Here 10 films that contain magnesium appear with their work function and density of states near the Fermi level, each computed with LDA using SIESTA. The structures come from a prior relaxation with PBE.

```
crystal	crystal structure	film	work function (eV)	DOS within 0.2 eV of the Fermi level (states/eV per atom)
Mg7Ni2O9(110)	–	14 Å, Ni at the surface	5.59	0.377
MgZr2TiBi2(100)	Immm	8.3 Å	3.76	0.954
YMgTl(10-10)	P-62m	19.6 Å	3.15	0.498
Mg3Ru2(001)	P4_132	3.5 Å	3.58	0.998
MgW(100)	Cmmm	10.1 Å	3.25	0.854
Mg3Mn3Ir2(0001)	–	8 Å, Mg at the surface	3.91	1.009
MgHf2IN3(110)	P4/mmm	9.0 Å	4.80	0.261
Mg5Au(10-10)	R32	7.7 Å	3.25	0.487
LiMg2(10-10)	R32	6.3 Å	2.83	0.498
MgAl(10-10)	R-3m	5.3 Å	3.74	0.423
```

Knowing the work function tells us little about the density of states near the Fermi level here. The work function barely separates MgZr2TiBi2(100) (3.76 eV) from MgAl(10-10) (3.74 eV), while the density of states near the Fermi level does: 0.954 states/eV per atom against 0.423 states/eV per atom.